Below are calculated values for 9 crystals of space group R3m. The table gives the band gaps, computed with r2SCAN in VASP. These calculations start from structures relaxed with a different method, rVV10. Unlike the other columns, the mean atomic mass was not calculated. It is taken from the formula.

| crystal | band gap (eV) | mean atomic mass (u) |
|---|---|---|
| CdSnTeSe | 0.000 | 109.42 |
| HgSnTeSe | 0.000 | 131.47 |
| GeBiSbS4 | 0.274 | 75.94 |
| InGeBiTe4 | 0.292 | 129.55 |
| GeBiSbTe4 | 0.412 | 130.54 |
| GeBiSbSe4 | 0.440 | 102.75 |
| SiPbP2 | 0.470 | 74.31 |
| SnPbTeSe | 0.483 | 133.12 |
| GeSnTeSe | 0.618 | 99.48 |

Down the group, the band gap changes direction along the way: GeBiSbS4 0.274 eV, GeBiSbSe4 0.440 eV, GeBiSbTe4 0.412 eV. In this table, the mean atomic mass and the band gap show no clear relation. A similar mean atomic mass does not mean a similar band gap. HgSnTeSe has 131.47 u and GeBiSbTe4 has 130.54 u, but their band gaps are 0.000 eV and 0.412 eV.

The calculations give no answer on whether all these crystals can be made. Some of them are only hypothetical.